**Survey of electron affinity, ionisation energy and minimum direct gap in films that contain indium**

Each row gives the calculated electron affinity, ionisation energy and minimum direct gap for one of 6 films that contain indium. The calculations used PBE, run in GPAW 26.7.0. The structures used here are those obtained by relaxation with LDA.

| crystal | crystal structure | film | electron affinity (eV) | ionisation energy (eV) | minimum direct gap (eV) |
|---|---|---|---|---|---|
| InCuPI(11-20) | R3m | 10.3 Å | 3.9 | 4.874 | 0.953 |
| InP(110) | – | 12 Å, P at the surface | 4.0 | 5.160 | 1.199 |
| InCuO2(11-20) | P6_3/mmc | 4.9 Å | 4.1 | 4.362 | 0.294 |
| In3AsP2(11-20) | P3m1 | 8.3 Å | 3.7 | 5.021 | 1.313 |
| In4Se3(110) | Pnnm | 9.3 Å | 4.3 | 4.469 | 0.278 |
| ScIn3Te2S2(100) | – | 8 Å, S at the surface | 4.7 | 5.617 | 1.037 |

The minimum direct gap ranges from 0.278 eV for In4Se3(110) to 1.313 eV for In3AsP2(11-20). Crystals with a higher ionisation energy tend to have a larger minimum direct gap as well. ScIn3Te2S2(100) and In3AsP2(11-20) depart from this. ScIn3Te2S2(100) has the higher ionisation energy (5.617 eV against 5.021 eV), yet its minimum direct gap is smaller (1.037 eV against 1.313 eV).